We calculated the ionisation energy, electron affinity and minimum direct gap of 11 films with (110) faces that contain germanium with PBE, using GPAW. The results are given in the table.

```json
[
  {"crystal": "Ge5Sn5H4(110)", "crystal structure": "–", "film": "11 Å, H-capped, H at the surface", "ionisation energy (eV)": 4.486, "electron affinity (eV)": 4.16, "minimum direct gap (eV)": 0.33},
  {"crystal": "ZrGeTe4(110)", "crystal structure": "Cmc2_1", "film": "11.5 Å", "ionisation energy (eV)": 4.734, "electron affinity (eV)": 4.25, "minimum direct gap (eV)": 0.53},
  {"crystal": "HfGeTe4(110)", "crystal structure": "Cmc2_1", "film": "11.5 Å", "ionisation energy (eV)": 4.762, "electron affinity (eV)": 4.24, "minimum direct gap (eV)": 0.59},
  {"crystal": "Ge(110)", "crystal structure": "diamond", "film": "10.2 Å, H-capped", "ionisation energy (eV)": 4.421, "electron affinity (eV)": 3.82, "minimum direct gap (eV)": 0.88},
  {"crystal": "Ge5Sn(110)", "crystal structure": "C2/m", "film": "7.9 Å, H-capped", "ionisation energy (eV)": 4.843, "electron affinity (eV)": 3.54, "minimum direct gap (eV)": 1.30},
  {"crystal": "Ge2N2O(110)", "crystal structure": "–", "film": "9 Å, N at the surface", "ionisation energy (eV)": 6.819, "electron affinity (eV)": 5.12, "minimum direct gap (eV)": 1.87},
  {"crystal": "GeSiC2(110)", "crystal structure": "I-42d", "film": "11.1 Å, H-capped", "ionisation energy (eV)": 4.800, "electron affinity (eV)": 2.75, "minimum direct gap (eV)": 2.06},
  {"crystal": "SiGeSn2(110)", "crystal structure": "Imm2", "film": "4.1 Å, H-capped", "ionisation energy (eV)": 5.729, "electron affinity (eV)": 3.40, "minimum direct gap (eV)": 2.33},
  {"crystal": "SiGe(110)", "crystal structure": "Imm2", "film": "3.4 Å, H-capped", "ionisation energy (eV)": 4.979, "electron affinity (eV)": 3.13, "minimum direct gap (eV)": 2.43},
  {"crystal": "KNaGeF6(110)", "crystal structure": "F-43m", "film": "11.7 Å", "ionisation energy (eV)": 8.313, "electron affinity (eV)": 3.07, "minimum direct gap (eV)": 5.25},
  {"crystal": "Cs2GeF6(110)", "crystal structure": "Fm-3m", "film": "9.7 Å", "ionisation energy (eV)": 8.036, "electron affinity (eV)": 2.23, "minimum direct gap (eV)": 5.81}
]
```

Of all entries, Cs2GeF6(110) has the largest minimum direct gap (5.81 eV). Ge5Sn5H4(110) has the smallest (0.33 eV). In general, a larger minimum direct gap goes with a higher ionisation energy, with some exceptions. Ge(110) and ZrGeTe4(110) go against this tendency. The minimum direct gap of Ge(110) is larger (0.88 eV against 0.53 eV), yet its ionisation energy is lower (4.421 eV against 4.734 eV). A second deviation occurs for SiGe(110) and Ge2N2O(110). Although the minimum direct gap of SiGe(110) is larger (2.43 eV against 1.87 eV), its ionisation energy is lower (4.979 eV against 6.819 eV).